Below are calculated reflectance at 589 nm, median optical transition energy and extinction coefficient at 589 nm for 11 crystals that contain sulfur. The method throughout is PBEsol, and the code is GPAW. Unlike the other columns, the mean atomic mass is simply worked out from the formula.

<table>
<tr><th>crystal</th><th>structure</th><th>mean atomic mass (u)</th><th>reflectance at 589 nm (%)</th><th>median optical transition energy (eV)</th><th>extinction coefficient at 589 nm</th></tr>
<tr><td>KHS</td><td>Pmc2_1</td><td>24.06</td><td>6.32</td><td>7.924</td><td>0.0</td></tr>
<tr><td>AlCuS2</td><td>I-42d</td><td>38.66</td><td>25.43</td><td>5.806</td><td>0.1</td></tr>
<tr><td>CuSiBiS</td><td>R3m</td><td>83.17</td><td>42.04</td><td>2.847</td><td>1.5</td></tr>
<tr><td>Ga2TeS2</td><td>I4_1md</td><td>66.23</td><td>28.99</td><td>4.889</td><td>0.1</td></tr>
<tr><td>KNa3H4S4</td><td>P1</td><td>20.03</td><td>7.72</td><td>7.447</td><td>0.0</td></tr>
<tr><td>Ge4Te2SeS</td><td>Cm</td><td>82.09</td><td>69.42</td><td>1.463</td><td>5.1</td></tr>
<tr><td>NaHS</td><td>Pmc2_1</td><td>18.69</td><td>8.07</td><td>7.426</td><td>0.0</td></tr>
<tr><td>CaAu2SiS4</td><td>I222</td><td>73.79</td><td>27.39</td><td>5.021</td><td>0.1</td></tr>
<tr><td>Al3GaTe2Se2S2</td><td>P1</td><td>62.79</td><td>26.29</td><td>5.091</td><td>0.1</td></tr>
<tr><td>K3NaH4S4</td><td>P1</td><td>22.71</td><td>6.83</td><td>7.687</td><td>0.0</td></tr>
<tr><td>Ge8TeSe2S5</td><td>Cm</td><td>64.18</td><td>62.81</td><td>1.697</td><td>4.3</td></tr>
</table>

If one crystal has a greater median optical transition energy than another here, it has a smaller reflectance at 589 nm, in every case. The highest median optical transition energy belongs to KHS, with 7.924 eV, and the lowest median optical transition energy to Ge4Te2SeS, with 1.463 eV. For the 4 entries that contain hydrogen, the mean median optical transition energy comes to 7.621 eV. For all other entries it is 3.831 eV.